On the mean nearest-neighbour distance and density of crystals that contain zinc

In this section we turn to 19 crystals that contain zinc, whose mean nearest-neighbour distance and density were calculated with MACE-MPA-0 using MACE and are set out in the table below. Of the quantities in the table, only the mean atomic mass is not a calculated result, being given by the formula of each crystal.

```
crystal             mean nearest-neighbour distance (Å)  mean atomic mass (u)  density (g/cm³)
Zn3SnO4 (Cm)                                       2.03                    47             5.69
ZnNiCu2 (P4/mmm)                                   2.54                    63             8.63
ZnSnSb2 (I-42d)                                    2.71                   107             5.51
Ba3ZnP2O (P4/mmm)                                  2.51                    79             4.23
Mg2ZnHgO4 (Amm2)                                   2.01                    47             5.50
Zn2CdTe2Se (Cm)                                    2.60                    96             5.37
Na2ZnFeAs2 (P-4m2)                                 2.70                    53             4.54
Zn2HgSe3 (Imm2)                                    2.52                    95             6.08
Ba3ZnP2Te (P4/mmm)                                 2.87                    95             4.28
Ba2ZnOsO6 (Fm-3m)                                  2.17                    63             7.46
Mg2ZnCdO4 (R-3m)                                   2.17                    36             5.62
Ba2ZnHgO4 (P4/mmm)                                 2.20                    76             6.47
Zn2SO (P3m1)                                       2.09                    45             4.66
MgZn2Hg2S5 (Imm2)                                  2.42                    72             5.10
Cu2ZnSnSe4 (I-4)                                   2.47                    78             5.43
ZnAlPt6 (P4/mmm)                                   2.76                   158            17.33
Zn2CdO3 (Cm)                                       2.03                    49             5.84
Zn5Hg3S8 (P3m1)                                    2.40                    74             5.44
Zn3HgSe4 (Cm)                                      2.51                    89             5.82
```

In this table the density does not follow the mean nearest-neighbour distance in any evident manner.